The table lists the calculated elastic constant C12 and formation energy of 7 crystals of three elements. All values were obtained with PBEsol in GPAW 26.7.0.

```
crystal                    C12 (GPa)  formation energy (eV/atom)
MgCdTe2 (I-42d)                33.77                     -0.5973
BaHfS3 (P3m1)                  76.02                     -1.6269
Al2GaNi2 (P3m1)                99.41                     -0.5740
SrGeO3 (cubic perovskite)     112.81                     -2.3192
TiGeO3 (cubic perovskite)     123.39                     -2.0501
GaAgSe2 (I-42d)                55.27                     -0.4118
Al3As2N (I-4m2)                56.50                     -0.4779
```

In general, a higher formation energy is accompanied by a lower elastic constant C12. An exception to this trend is Al3As2N: its formation energy is higher than that of MgCdTe2 (-0.4779 eV/atom vs -0.5973 eV/atom), yet its elastic constant C12 is higher (56.50 GPa vs 33.77 GPa). Of the crystals listed, GaAgSe2 has the highest formation energy (-0.4118 eV/atom) and SrGeO3 the lowest formation energy (-2.3192 eV/atom).